### A comparison of mean nearest-neighbour distance and surface energy in films with (100) faces

The table below lists the mean nearest-neighbour distance and surface energy of 9 films with (100) faces, calculated with MACE-MPA-0 in MACE 0.3.16.

| crystal | crystal structure | film | mean nearest-neighbour distance (Å) | surface energy (J/m²) |
|---|---|---|---|---|
| NiPtSi2(100) | Pmn2_1 | 3.5 Å | 2.3673 | 1.35 |
| CaFeCoAs2(100) | I-4m2 | 3.9 Å | 2.4566 | 1.11 |
| LaGa3Cu(100) | I4mm | 4.2 Å | 2.6172 | 0.96 |
| Sr2ZrTiO6(100) | I4/m | 8.5 Å | 2.0699 | 0.95 |
| BaSrZrTiO6(100) | I-4 | 8.6 Å | 2.0861 | 0.95 |
| MgO(100) | P4_2/mnm | 5.6 Å | 1.8762 | 0.82 |
| LaAgSO(100) | P4/nmm | 8.1 Å | 2.4020 | 0.79 |
| BaAl4(100) | I4/mmm | 4.5 Å | 2.8106 | 0.74 |
| Ni2SiGe(100) | P2_1 | 9.1 Å | 2.3725 | 0.72 |

Among the crystals in the table, NiPtSi2(100) has the highest surface energy, at 1.35 J/m², and Ni2SiGe(100) has the lowest surface energy, at 0.72 J/m². For the crystals listed, surface energy and mean nearest-neighbour distance appear to be unrelated, at least in any clear way. Although LaGa3Cu(100) and Sr2ZrTiO6(100) are close in surface energy, at 0.96 J/m² and 0.95 J/m², their mean nearest-neighbour distance differs markedly, being 2.6172 Å and 2.0699 Å respectively.